### Crystals that contain lead, computed longitudinal speed of sound, Poisson's ratio, maximum zone-centre phonon frequency without LO shift and transverse speed of sound

Calculated values of longitudinal speed of sound, Poisson's ratio, maximum zone-centre phonon frequency without LO shift and transverse speed of sound for 15 crystals that contain lead follow. Method: PBE. Program: CP2K.

| crystal | structure | longitudinal speed of sound (km/s) | Poisson's ratio | max. phonon at Γ, no LO shift (cm⁻¹) | transverse speed of sound (km/s) |
|---|---|---|---|---|---|
| CsPbI3 | cubic perovskite | 2.312 | 0.2975 | 55.12 | 1.2 |
| SnPb3 | R3m | 2.424 | 0.3193 | 132.87 | 1.2 |
| CsPbBr3 | cubic perovskite | 2.594 | 0.3041 | 72.64 | 1.4 |
| Li2InPb | P4/mmm | 2.807 | 0.2890 | 287.49 | 1.5 |
| CdPbTeSe | R3m | 3.061 | 0.3144 | 124.96 | 1.6 |
| GeSn2Pb | Pmm2 | 3.118 | 0.2700 | 184.87 | 1.8 |
| MoPb2 | P6_222 | 3.293 | 0.3140 | 148.16 | 1.7 |
| SnPbSeS | R3m | 3.346 | 0.2593 | 181.77 | 1.9 |
| Pb2SeS | P4/mmm | 3.415 | 0.2545 | 94.84 | 2.0 |
| Ba6SnPbO2 | Fm-3m | 3.482 | 0.2110 | 280.69 | 2.1 |
| SiGe2Pb | R3m | 3.804 | 0.2675 | 346.05 | 2.1 |
| SiGe2Pb | P-4m2 | 3.888 | 0.2552 | 338.93 | 2.2 |
| LaNi2PbS6 | Fm-3m | 4.304 | 0.4286 | 368.89 | 1.5 |
| SnPbO3 | cubic perovskite | 5.248 | 0.2506 | 610.86 | 3.0 |
| Zn2GePbO6 | R3 | 5.631 | 0.3127 | 588.64 | 2.9 |

SnPbO3 has the highest maximum zone-centre phonon frequency without LO shift in the table (610.86 cm⁻¹), and CsPbI3 has the lowest maximum zone-centre phonon frequency without LO shift (55.12 cm⁻¹). Where the maximum zone-centre phonon frequency without LO shift is higher, the longitudinal speed of sound is usually higher too. Li2InPb runs against this: its maximum zone-centre phonon frequency without LO shift is higher than that of Pb2SeS (287.49 cm⁻¹ against 94.84 cm⁻¹), yet its longitudinal speed of sound is lower (2.807 km/s against 3.415 km/s). Mean maximum zone-centre phonon frequency without LO shift: 493.40 cm⁻¹ for the 3 crystals that contain oxygen, 194.72 cm⁻¹ for the rest.